Calculated quantities: maximum atomic spin moment and band gap. Set: 6 crystals that contain sulfur. Method: PBE+U. Program: VASP 6.6.1. Prior to these calculations, all structures were relaxed with PBE.

```
crystal	max. spin moment of an atom (μB)	band gap (eV)
La2AlFeS6 (P4/mmm)	3.7	0.0
SrEuS2 (P4/mmm)	6.7	0.7
MnZnSeS (P3m1)	4.6	0.8
BaFe2S4 (I4/m)	3.7	1.4
MnZn4S5 (P6_3mc)	4.5	1.6
La4MnS6O (P6_3mc)	4.5	2.3
```

Sorting the entries by maximum atomic spin moment does not produce any recognizable order in band gap.